Density of states near the Fermi level and net spin moment per atom for crystals of space group R-3m

We calculated the density of states near the Fermi level and net spin moment per atom of 16 crystals of space group R-3m with PBE, using VASP 6.6.1. The values are collected below. Structures come from an earlier relaxation with PBEsol.

| crystal | DOS within 0.2 eV of the Fermi level (states/eV per atom) | net moment per atom (μB) |
|---|---|---|
| Co2RhIr | 1.44 | 0.897 |
| Co2Ni2Cu | 1.10 | 0.877 |
| NiPt | 1.40 | 0.487 |
| CoRh | 1.50 | 1.121 |
| CoRu | 1.35 | 0.480 |
| Fe2CoNi2 | 1.14 | 1.565 |
| Mn2Co3S2 | 0.80 | 1.044 |
| Mn2SeO | 0.45 | 2.024 |
| TlCuF4 | 0.61 | 0.069 |
| LiNiO2 | 0.59 | 0.250 |
| MnFeCo3Pt3 | 1.00 | 1.474 |
| MgFeO2 | 0.43 | 1.000 |
| MnFeCo3Ni3 | 1.13 | 1.422 |
| MnFeCo3Pd3 | 0.97 | 1.552 |
| Co3PtSiS2 | 0.72 | 0.376 |
| CoPd | 1.10 | 1.088 |

In this set, the density of states near the Fermi level does not follow the net spin moment per atom in any clear way. Of all entries, Mn2SeO reaches the largest net spin moment per atom with 2.024 μB, while TlCuF4 stays at 0.069 μB, the smallest value listed.